For 8 crystals of space group Fm-3m, the table gives the effective electron mass, formation energy and band gap as calculated with PBE in CP2K. The mean atomic mass is not a calculated result. It follows from the formula.

```
crystal    electron mass (mₑ)  formation energy (eV/atom)  band gap (eV)  mean atomic mass (u)
ZrTiPb2O6                 0.7                     −2.3639            2.3                  64.9
YTl2AuCl6                 0.5                     −1.3246            2.0                  90.7
Sr2TiPbO6                 0.4                     −2.3569            1.7                  52.6
Ca2HfSnO6                 0.4                     −2.6486            3.5                  47.3
LaNbPb2O6                 0.3                     −2.0553            1.6                  74.2
TaTlPb2O6                 0.3                     −1.5487            2.1                  89.6
Mg2HfTiO6                 0.3                     −2.6002            1.1                  37.1
MnZn6O8                   0.2                     −1.3887            1.2                  38.3
```

- The table places Ca2HfSnO6 at one end of the band gap range, with 3.5 eV, and Mg2HfTiO6 at the other, with 1.1 eV.
- The table shows a tendency for band gap and effective electron mass to rise together.
- One departure is seen for TaTlPb2O6, whose band gap of 2.1 eV is larger than the 1.7 eV of Sr2TiPbO6, while its effective electron mass of 0.3 mₑ is smaller than the 0.4 mₑ of Sr2TiPbO6.

The calculations do not establish that each crystal can be made, and a few of them exist only on paper.